Density and band gap of crystals of space group Imm2

For 16 crystals of space group Imm2, density and band gap were calculated with AM05, using VASP 6.6.1. The results are collected below. The mean atomic masses were not computed but derived from the formulas.

| crystal | density (g/cm³) | mean atomic mass (u) | band gap (eV) |
|---|---|---|---|
| WMoN2 | 12.84 | 77.0 | 0.00 |
| VWN2 | 11.84 | 65.7 | 0.00 |
| ZrWN2 | 11.54 | 75.8 | 0.00 |
| AlWN2 | 10.46 | 59.7 | 0.00 |
| Nb2AsP | 7.40 | 72.9 | 0.00 |
| GaIn2Sb3 | 5.60 | 110.8 | 0.00 |
| Si2GeSnO8 | 5.53 | 31.3 | 2.54 |
| GaIn2As3 | 5.48 | 87.4 | 0.00 |
| In3SbAsP | 5.37 | 95.4 | 0.00 |
| Ga3Sb2P | 5.24 | 80.6 | 0.16 |
| Al2Ga2InAs5 | 4.74 | 68.3 | 0.68 |
| AlGa2As3 | 4.73 | 65.2 | 0.92 |
| Ga3P2N | 4.70 | 47.5 | 0.35 |
| MgCd2Se2S | 4.58 | 73.2 | 1.28 |
| Al3Sb2P | 3.77 | 59.2 | 0.84 |
| Si2Ge | 3.39 | 42.9 | 0.49 |

- In general, the density decreases as the band gap increases, though not in every case.
- Compare Si2GeSnO8 and Ga3P2N. With 2.54 eV, the band gap of Si2GeSnO8 is larger than the 0.35 eV of Ga3P2N, yet its density, 5.53 g/cm³, is higher than 4.70 g/cm³.
- The 4 crystals that contain tungsten have a mean density of 11.67 g/cm³, the others one of 5.04 g/cm³.

Whether every crystal listed here can actually be made is not settled by these calculations. Some of them are known only on paper.